# Minimum direct gap and mean nearest-neighbour distance of crystals of space group P6_3/mmc that contain nitrogen

For 9 crystals of space group P6_3/mmc that contain nitrogen, the minimum direct gap and mean nearest-neighbour distance were calculated with PBE in VASP and collected in the table below.

| crystal | minimum direct gap (eV) | mean nearest-neighbour distance (Å) |
|---|---|---|
| Sc2GaN3 | 1.3 | 2.1018 |
| ScN | 1.2 | 2.1543 |
| LuN | 1.2 | 2.2593 |
| GaN | 1.2 | 1.9187 |
| AlN | 3.2 | 1.9123 |
| Ba3BiN | 0.6 | 2.9519 |
| Hf2SN2 | 2.0 | 2.2562 |
| WN2 | 1.7 | 1.6390 |
| YN | 1.0 | 2.3241 |

The largest mean nearest-neighbour distance in the table belonged to Ba3BiN (2.9519 Å), the smallest to WN2 (1.6390 Å). Where the minimum direct gap was larger, the mean nearest-neighbour distance was mostly smaller. An example that did not follow was Hf2SN2 against GaN. The minimum direct gap was 2.0 eV for Hf2SN2 and 1.2 eV for GaN, yet the mean nearest-neighbour distance of Hf2SN2 (2.2562 Å) was larger than that of GaN (1.9187 Å).